**Crystals of space group P-1 that contain silicon and their calculated band gap and mean nearest-neighbour distance**

The following table holds calculated values. It gives the band gap and mean nearest-neighbour distance for 11 crystals of space group P-1 that contain silicon. The calculations used PBEsol in VASP. The mean atomic mass is not a result of the calculations. It follows from the formula of each crystal.

```
crystal     band gap (eV)  mean atomic mass (u)  mean nearest-neighbour distance (Å)
K2Si4O9              4.55                 22.30                               1.7500
AgSiF6               0.00                 31.24                               1.7533
Li4SiO4              4.83                 13.32                               1.7859
SiGeSn2O8            1.53                 38.84                               1.8576
Hf2SiGeO8            2.80                 48.81                               1.8591
Zr2SiSnO8            2.71                 38.10                               1.9093
In8SiGeO16           1.07                 49.05                               1.9756
Cr2WMoSi8            0.00                 50.71                               2.5201
VW2MoSi8             0.00                 61.60                               2.5613
TaNbW2Si8            0.00                 72.18                               2.6295
La3SiI5              0.34                119.92                               2.9839
```

Crystals with a larger band gap mostly have a lower mean atomic mass. In8SiGeO16 and AgSiF6 go against this tendency. The band gap of In8SiGeO16 is larger, at 1.07 eV against 0.00 eV. Yet its mean atomic mass is higher, at 49.05 u against 31.24 u. Of the crystals in the table, 6 contain oxygen. For these, the band gap averages 2.92 eV. For the rest, it averages 0.07 eV. Band gaps calculated with PBEsol are usually smaller than measured ones.